## Computed minimum direct gaps of crystals that contain germanium

Here we have 12 crystals that contain germanium, and the table gives their minimum direct gaps as we calculate them with LDA in VASP. The mean atomic mass in the table doesn't come from the calculations. We get it straight from the formula.

```
crystal     structure  mean atomic mass (u)  minimum direct gap (eV)
Ru2Ge3          P-4c2                  84.0                      0.3
OsGe            P2_13                 131.4                      0.4
Os4Si3Ge           R3                 114.7                      0.5
Si11Ge             C2                  31.8                      0.5
CdGeN2           R-3m                  53.3                      1.2
GeSe2            Fdd2                  76.9                      1.4
ZrHfGe2O6      P4/mmm                  51.1                      1.5
SiGeS4          P-4m2                  38.2                      1.5
HfSiGe2O8        C2/m                  40.0                      2.5
ScNbSiGeO8      I-4m2                  30.5                      3.5
GeO2               C2                  34.9                      3.6
SiGeO4          P-6m2                  27.5                      4.3
```

Minimum direct gap and mean atomic mass tend to pull in opposite directions here: a larger minimum direct gap usually comes with a lower mean atomic mass. Not every pair follows it. ZrHfGe2O6 has a minimum direct gap of 1.5 eV and Si11Ge one of 0.5 eV, but the mean atomic mass of ZrHfGe2O6 is 51.1 u, which is higher than the 31.8 u of Si11Ge.

SiGeO4 has the largest minimum direct gap in the table, 4.3 eV, and Ru2Ge3 has the smallest, 0.3 eV. We get a mean minimum direct gap of 3.1 eV for the 5 crystals that contain oxygen and 0.8 eV for all the others.

Keep in mind that calculations like these cannot show whether every one of these crystals can be made. Some exist only on paper.